Using VASP with r2SCAN+rVV10, the formation energy and volume per atom were computed for 17 crystals that contain germanium. The table below summarises the results. The mean atomic mass given in the table was not a result of the calculations but followed from the chemical formula.

```
crystal	formation energy (eV/atom)	mean atomic mass (u)	volume per atom (Å³)
GeSnO2 (P4mm)	-1.2961	55.8	15.332
Ge2TeSe (Pmc2_1)	-0.0929	88.0	26.156
GeSb2Te3Se (Pm)	-0.1260	111.1	29.932
ScGe3BiTe6 (R3m)	-0.3712	112.5	29.671
CaZnGeAs2 (P-6m2)	-0.4799	65.6	24.883
InGe2SbTe5 (R3m)	-0.1477	113.3	29.998
GeSnTeSe (Pm)	-0.2147	99.5	27.941
GePbSe2 (P4mm)	-0.2287	109.4	26.247
Ge11Sn5 (Pm)	0.0809	87.0	26.388
GeICl (Pnma)	-0.7412	78.3	30.159
MgZrGe2O5 (P3m1)	-2.1109	37.9	15.005
GeBiSbTe4 (Pm)	-0.1387	130.5	32.063
Ti3GeC2 (P6_3/mmc)	-1.0116	40.0	12.225
GeP (R3m)	-0.0063	51.8	21.994
In4GeTe7 (P-3m1)	-0.3096	118.8	30.605
Ca3GeO (Pm-3m)	-1.7730	41.8	20.800
Cr2GeC (P6_3/mmc)	0.0252	47.2	10.904
```

No crystal in the table exceeded GeBiSbTe4 in volume per atom (32.063 Å³), and none fell below Cr2GeC (10.904 Å³). On the whole, where the volume per atom was larger, the mean atomic mass was higher too. Compared with GePbSe2, GeICl had a larger volume per atom, 30.159 Å³ against 26.247 Å³, and yet a lower mean atomic mass, 78.3 u against 109.4 u, contrary to the tendency. The tendency was likewise broken by MgZrGe2O5 relative to Cr2GeC. With 15.005 Å³, the volume per atom of MgZrGe2O5 was larger than the 10.904 Å³ of Cr2GeC, whereas the mean atomic mass of MgZrGe2O5 was lower, at 37.9 u compared with 47.2 u. The crystals GeICl and In4GeTe7 had nearly the same volume per atom (30.159 Å³ and 30.605 Å³) but clearly different values of mean atomic mass (78.3 u and 118.8 u). A mean volume per atom of 29.481 Å³ was found for the 7 crystals that contain tellurium, against 20.394 Å³ for the rest. The calculations said nothing about whether all of these crystals could be made. Several of them had only been proposed on paper.